We calculated the density and transverse speed of sound of 10 crystals that contain calcium. The method was PBEsol, and the program was GPAW 26.7.0. The results fill the table below.

| crystal | structure | density (g/cm³) | transverse speed of sound (km/s) |
|---|---|---|---|
| Ca3SbCl3 | Pm-3m | 2.8 | 2.8 |
| Ca2NbAlO6 | Fm-3m | 4.4 | 5.0 |
| Ca4H7F | P-43m | 2.0 | 4.1 |
| Ca2ZnN2 | I4/mmm | 3.7 | 3.6 |
| CaSe | rock salt | 3.9 | 3.0 |
| Ca3CdO4 | Pm-3m | 4.6 | 4.0 |
| CaMgInAgSe4 | I-4 | 4.4 | 1.4 |
| CaCd2P2 | P-3m1 | 5.0 | 2.8 |
| SrCaO2 | R-3m | 4.4 | 3.9 |
| SrCaMg4Sb4 | C2/m | 4.1 | 2.6 |

The density and the transverse speed of sound vary here without a clear connection. At the top for density stands CaCd2P2, with 5.0 g/cm³. At the bottom stands Ca4H7F, with 2.0 g/cm³.